### Computed longitudinal speed of sound, effective electron mass and transverse speed of sound across crystals that contain tellurium

Below are 8 crystals that contain tellurium with their longitudinal speed of sound, effective electron mass and transverse speed of sound. All values were calculated in the unnamed plane-wave code at the LDA level. Bear in mind that some of these crystals exist only on paper. Calculations like these do not show whether they can be made.

| crystal | structure | longitudinal speed of sound (km/s) | electron mass (mₑ) | transverse speed of sound (km/s) |
|---|---|---|---|---|
| TeSO6 | R-3 | 7.8 | 0.52 | 5.113 |
| Mg6TeSe3S2 | P3m1 | 4.7 | 0.21 | 2.171 |
| Zn6TeSe3S2 | P3m1 | 4.6 | 0.11 | 2.412 |
| Zn4TeSe2S | I-42m | 4.5 | 0.10 | 2.386 |
| Mg5CdTe6 | C2 | 4.0 | 0.42 | 2.229 |
| Zn5CdTe6 | C222 | 3.8 | 0.05 | 2.069 |
| ZnCd2Te2Se | Imm2 | 3.6 | 0.06 | 1.740 |
| Mg2ZnCd2HgTe6 | C2 | 3.4 | 0.08 | 1.635 |

Most crystals with a higher longitudinal speed of sound have a larger effective electron mass too, but the trend is not strict. Against the trend, Zn6TeSe3S2 has an effective electron mass of 0.11 mₑ, smaller than the 0.42 mₑ of Mg5CdTe6, even though its longitudinal speed of sound of 4.6 km/s is higher than the 4.0 km/s of Mg5CdTe6.